For 7 crystals that contain titanium I have put together the volume per atom and bulk modulus below. None of these numbers are measured. They come from CHGNet 0.3.0 calculations run in the chgnet package. Unlike the other columns, the mean atomic mass is simply worked out from the formula and is not a computed result.

```
crystal,structure,volume per atom (Å³),bulk modulus (GPa),mean atomic mass (u)
Ba2TiO4,I4/mmm,15.86,88.00,55.22
TiTaO4,I-4m2,12.53,112.94,48.80
TiTa2CrO8,Imm2,11.51,131.34,49.15
Hf2TiNbO8,P-42m,10.92,210.45,52.15
TiV3O8,P2/m,10.41,191.31,27.39
TiC,rock salt,10.17,274.95,29.94
TiTaO4,R-3m,10.02,254.76,48.80
```

- On the whole, the bulk modulus goes down as the volume per atom goes up: where the volume per atom is larger, the bulk modulus is mostly lower.
- The tendency does not hold for Hf2TiNbO8 and TiV3O8. Although Hf2TiNbO8 has a larger volume per atom (10.92 Å³ against 10.41 Å³), its bulk modulus (210.45 GPa) is higher than that of TiV3O8 (191.31 GPa).
- TiC has the highest bulk modulus in the table, at 274.95 GPa. The lowest bulk modulus belongs to Ba2TiO4, at 88.00 GPa.